The table below lists the effective hole mass, formation energy and band gap of 15 crystals that contain oxygen, as calculated with PBEsol in the unnamed plane-wave code. Of the quantities listed, only the mean atomic mass is independent of the calculations, since it is fixed by the formula. Whether all of these crystals can actually be made is not something calculations of this kind reveal, and several exist only on paper.

```
crystal,mean atomic mass (u),hole mass (mₑ),formation energy (eV/atom),band gap (eV)
Tl2CuAuO2 (C2/m),117,0.988,-0.35,0.70
Sr2Ca2Bi2O (Imm2),98,0.183,-1.54,0.72
AgAu3O2 (R-3m),122,0.294,0.04,0.79
Zn3GaInO6 (R3m),43,0.929,-1.62,1.00
Al3Si5N9O (Pbcm),20,1.270,-1.17,1.26
Sr2MnSnO6 (P-3m1),44,2.881,-2.18,1.32
NaTaO2 (P6_3/mmc),59,0.629,-2.30,1.36
LaTaPb2O6 (I4/m),83,0.638,-2.30,1.50
Ca2GeSn3O6 (Cm),50,2.321,-1.78,1.57
SiGeSn2O8 (C2/m),39,1.393,-1.92,1.60
GaInO3 (R3c),47,1.506,-1.75,1.70
La2HfPbO6 (R-3),76,0.909,-2.95,2.35
BaSr5O6 (P-62m),56,0.783,-2.70,2.84
Sc3AlGa4O12 (P1),32,4.264,-2.65,3.08
LaScAl2O6 (P-3m1),33,1.666,-3.15,3.55
```

At the extremes of the table are AgAu3O2, whose formation energy of 0.04 eV/atom is the highest formation energy listed, and LaScAl2O6, whose formation energy of -3.15 eV/atom is the lowest formation energy. The table shows a broad inverse tendency: where the formation energy is higher, the band gap is usually smaller.

GaInO3 departs from this trend. Its formation energy is higher than that of NaTaO2 (-1.75 eV/atom against -2.30 eV/atom), yet its band gap is larger (1.70 eV against 1.36 eV). Another such case is that of Ca2GeSn3O6 and Sr2MnSnO6. The formation energy of Ca2GeSn3O6, -1.78 eV/atom, is higher than that of Sr2MnSnO6, -2.18 eV/atom, whereas the band gap of Ca2GeSn3O6 (1.57 eV) is larger than that of Sr2MnSnO6 (1.32 eV). The mean formation energy is -2.80 eV/atom among the 3 crystals that contain lanthanum and -1.66 eV/atom among those that do not.